This table gives the transverse speed of sound and elastic constant C44 of 15 crystals that contain selenium. The figures were calculated, using r2SCAN within GPAW 26.7.0. We include the mean atomic mass for comparison, but it is derived from the formula rather than from the calculations.

```
crystal            structure  transverse speed of sound (km/s)  C44 (GPa)  mean atomic mass (u)
ZnCdSe2                  R3m                               2.0      18.03                  83.9
CdSe                wurtzite                               1.7      13.03                  95.7
TaSe4                 P4/mcc                               2.3      29.32                  99.4
Zn3HgSe4                P3m1                               2.0      20.10                  89.1
ZnCdSe2                 P3m1                               1.9      17.22                  83.9
CdSe             zinc blende                               1.7      22.72                  95.7
Cs4SeS                  R-3m                               1.2       6.40                 107.1
Au2Se                  Pn-3m                               0.5       2.72                 157.6
Zn2Hg2SeS3              P3m1                               1.8      18.70                  88.4
Na3PSe4                I-43m                               1.3       3.74                  52.0
BaTiSe3     cubic perovskite                               2.4      32.57                  84.4
MgSe                wurtzite                               2.3      15.88                  51.6
Mg4Se3S                P-43m                               2.5      27.18                  45.8
Li2Se           antifluorite                               3.1      29.32                  31.0
Mg3HgSe2S2              P3m1                               2.1      14.47                  61.9
```

For the elastic constant C44, the extremes are BaTiSe3 (32.57 GPa) and Au2Se (2.72 GPa), the former being the highest and the latter the lowest. As a general trend, a crystal with a higher transverse speed of sound tends to have a higher elastic constant C44 too. The trend does not hold for Mg3HgSe2S2 and CdSe (zinc blende). Although the transverse speed of sound of Mg3HgSe2S2 is higher (2.1 km/s against 1.7 km/s), its elastic constant C44 of 14.47 GPa is lower than the 22.72 GPa of CdSe (zinc blende). Another counter-example is given by MgSe and Zn3HgSe4. Although MgSe has a higher transverse speed of sound (2.3 km/s, against 2.0 km/s for Zn3HgSe4), its elastic constant C44 of 15.88 GPa is lower than the 20.10 GPa found for Zn3HgSe4.